### Calculated density of states near the Fermi level, lattice parameter c and volume per atom of crystals of space group R-3m that contain ruthenium

The table lists density of states near the Fermi level, lattice parameter c and volume per atom for 6 crystals of space group R-3m that contain ruthenium, calculated with PW91 in SIESTA.

```
crystal    DOS within 0.2 eV of the Fermi level (states/eV per atom)   c (Å)  volume per atom (Å³)
RuSi                                                           0.569  11.422                13.488
TiRu                                                           0.828  12.014                15.158
IrRu                                                           0.941  13.312                14.153
Ta3Nb2Ru3                                                      0.976  12.828                16.904
TaRu                                                           1.196  12.756                16.358
NbRu                                                           1.309  13.381                16.101
```

On the whole, the lattice parameter c is larger for crystals whose density of states near the Fermi level is higher. Not every pair fits. Although the density of states near the Fermi level of TaRu is higher than that of IrRu (1.196 states/eV per atom, 0.941 states/eV per atom), its lattice parameter c, 12.756 Å, is smaller than the 13.312 Å of IrRu. The density of states near the Fermi level is highest for NbRu (1.309 states/eV per atom) and lowest for RuSi (0.569 states/eV per atom).